Calculated density of states near the Fermi level and substitution energy of nickel-doped crystals

The following table summarises calculated density of states near the Fermi level and substitution energy for 11 nickel-doped crystals, obtained with r2SCAN in VASP.

| crystal | crystal structure | defect | DOS within 0.4 eV of the Fermi level (states/eV per atom) | substitution energy (eV) |
|---|---|---|---|---|
| CoSn2 | I4/mcm | Ni-doped, cell of 24 atoms | 0.47 | -0.409 |
| CoSi2 | fluorite | Ni-doped, cell of 24 atoms | 0.31 | -0.158 |
| Ti | hcp | Ni-doped, cell of 36 atoms | 1.15 | 0.104 |
| Pd2Si | P-62m | Ni-doped, cell of 27 atoms | 0.22 | 0.285 |
| Rh | fcc | Ni-doped, cell of 27 atoms | 1.41 | 0.347 |
| Ta2Si | I4/mcm | Ni-doped, cell of 24 atoms | 0.53 | 0.371 |
| Cu4Pd | C2/m | Ni-doped, cell of 30 atoms | 0.33 | 0.524 |
| Ir3W | P6_3/mmc | Ni-doped, cell of 24 atoms | 0.57 | 0.557 |
| TiTaSi4 | F222 | Ni-doped, cell of 36 atoms | 0.32 | 0.656 |
| Al5Co2 | P6_3/mmc | Ni-doped, cell of 28 atoms | 0.41 | 0.758 |
| In7Pd3 | Im-3m | Ni-doped, cell of 40 atoms | 0.22 | 0.959 |

Within this set, the substitution energy of a crystal gives little indication of its density of states near the Fermi level. At 0.959 eV, the substitution energy of Ni-doped In7Pd3 is highest among these crystals, and at -0.409 eV, that of Ni-doped CoSn2 is lowest.

The defects are neutral, and their energies refer to atoms exchanged with the pure elements.